## Gap between filled and empty levels and maximum atomic spin moment across point defects in crystals that contain chlorine

We ran HSE06@PBE in GPAW on 10 point defects in crystals that contain chlorine. What came out is the gap between filled and empty levels and maximum atomic spin moment you see in the table. The geometries here were relaxed with PBE first. These calculations used them as they were.

```
crystal,crystal structure,defect,gap between filled and empty levels (eV),max. spin moment of an atom (μB)
Rb2CaSnCl6,R3,"Sr-doped, cell of 30 atoms",1.9,0.3
CsRbCl2O6,R3m,"Te-doped, cell of 30 atoms",1.7,0.1
Mg2ZnCl6,–,"Se-doped, sheet, cell of 27 atoms",1.7,0.3
Na2HCl,C2/m,"S-doped, +0.5% biaxial strain in the (10-10) plane, cell of 36 atoms",1.4,0.4
MgCdPCl,I2_12_12_1,"Cl interstitial, cell of 33 atoms",0.9,0.1
Cd2HgCl6,–,"Cd vacancy, sheet, cell of 26 atoms",0.9,0.1
KAuCl4,P2_1/c,"Zn-doped, cell of 24 atoms",0.8,0.1
BaBrCl,P4/nmm,"Br vacancy, cell of 23 atoms",0.6,0.0
RbClO3,R3m,25% Sr,0.6,0.1
K5Br2Cl3,C2/m,"Br vacancy, cell of 29 atoms",0.4,0.0
```

Put the gap between filled and empty levels next to the maximum atomic spin moment. Mostly, when one goes up, so does the other. But look at Sr-doped Rb2CaSnCl6 and S-doped Na2HCl. Sr-doped Rb2CaSnCl6 has the larger gap between filled and empty levels, 1.9 eV against 1.4 eV. Yet its maximum atomic spin moment is smaller: 0.3 μB against 0.4 μB. The gap between filled and empty levels runs from 0.4 eV for the Br vacancy in K5Br2Cl3 up to 1.9 eV for Sr-doped Rb2CaSnCl6.